### Point defects in crystals that contain lithium and their calculated maximum atomic spin moment and density of states near the Fermi level

The table below gives maximum atomic spin moment and density of states near the Fermi level for 8 point defects in crystals that contain lithium. All values were obtained from PBE calculations carried out in CP2K. The crystal structures had been relaxed with PBEsol before these calculations.

| crystal | crystal structure | defect | max. spin moment of an atom (μB) | DOS within 0.4 eV of the Fermi level (states/eV per atom) |
|---|---|---|---|---|
| LiMg6MnO8 | P4/mmm | O vacancy (next to 4 Mg and 2 Mn), cell of 31 atoms | 4.011 | 0.03 |
| LiGaTe2 | R3m | Ti-doped, cell of 28 atoms | 0.901 | 0.16 |
| Li2AgP | P6_3/mmc | Mn-doped, cell of 24 atoms | 3.948 | 0.18 |
| Li5Al4 | P-3m1 | Fe-doped, cell of 36 atoms | 2.422 | 0.25 |
| LiNiSO | P3m1 | O vacancy, cell of 35 atoms | 0.762 | 0.43 |
| LiMnAs | P4/nmm | 25% Sn | 2.476 | 0.50 |
| LiCoAs | P4/nmm | C interstitial, cell of 25 atoms | 0.233 | 0.57 |
| LiOsO3 | R-3c | Ni-doped, cell of 40 atoms | 0.003 | 0.64 |

The largest maximum atomic spin moment in the table belongs to the O vacancy in LiMg6MnO8 (4.011 μB), and the smallest to Ni-doped LiOsO3 (0.003 μB). The density of states near the Fermi level and the maximum atomic spin moment broadly move in opposite directions: a higher density of states near the Fermi level usually goes with a smaller maximum atomic spin moment. An example that departs from the trend is LiMnAs with 25% Sn. Its density of states near the Fermi level of 0.50 states/eV per atom lies above the 0.16 states/eV per atom of Ti-doped LiGaTe2, yet its maximum atomic spin moment is larger: 2.476 μB against 0.901 μB.